For 19 crystals that contain lithium, the formation energy, mean nearest-neighbour distance and density given below were calculated with PBE+D3(BJ) using VASP 6.6.1. The mean atomic mass is determined by the formula and is independent of the calculations.

```
crystal,structure,formation energy (eV/atom),mean nearest-neighbour distance (Å),mean atomic mass (u),density (g/cm³)
LiLaSO,P4/nmm,-2.6166,2.383,48.5,4.749
Li2SiPbO4,Pmmm,-1.7602,1.952,39.1,6.175
LiYNCl,R3m,-1.6990,2.378,36.3,3.798
LiGaO2,P4mm,-1.5863,1.897,27.2,3.499
LiAlCl4,P-4m2,-1.4321,2.323,29.3,2.475
LiAsO2,P4mm,-1.3819,1.923,28.5,4.018
LiHf2CuSe5,Cmcm,-1.1346,2.564,91.4,7.162
LiAuO,Fddd,-0.9653,1.992,73.3,9.660
LiInI4,P-3m1,-0.8582,2.978,104.9,5.420
Li2AlGaI8,I-42m,-0.8526,2.675,93.8,4.626
LiMgAs,P4/nmm,-0.7274,2.581,35.4,3.538
LiH2N,Fddd,-0.5780,1.280,5.7,1.291
LiInBi8Te14,P2/m,-0.2820,3.040,149.2,7.684
Li2Ag4Se3,P-3m1,-0.2690,2.652,75.8,6.693
LiInBi4Sb4Te14,P2/m,-0.2353,3.004,134.6,7.120
LiIn2,CdI2 type,-0.1726,2.922,78.9,5.971
LiAg2Bi,Heusler,-0.1444,2.944,107.9,9.122
LiC12,P6/mmm,-0.0690,1.499,11.6,2.255
LiHN2O6,R32,0.8862,1.443,13.2,2.322
```

LiAuO shows the highest density in the table (9.660 g/cm³), while LiH2N shows the lowest density (1.291 g/cm³). A higher mean atomic mass tends to go with a higher density, although not in every case. One departure from the trend concerns LiInI4 and LiAuO. The mean atomic mass is 104.9 u for LiInI4 and 73.3 u for LiAuO, while the density is 5.420 g/cm³ and 9.660 g/cm³ respectively, so the density of LiInI4 is lower. Although its atoms are heavier, LiInI4 is the less dense of the two because they take up more room, with a volume per atom of 32.1 Å³ against 12.6 Å³ for LiAuO. The tendency is also broken by Li2AlGaI8 and Li2SiPbO4, since the higher mean atomic mass belongs to Li2AlGaI8 (93.8 u, against 39.1 u for Li2SiPbO4) while Li2AlGaI8 has the lower density (4.626 g/cm³, against 6.175 g/cm³). Li2AlGaI8 is less dense than Li2SiPbO4 despite its heavier atoms. Each atom occupies more space, 33.7 Å³ compared with 10.5 Å³, and this accounts for the difference.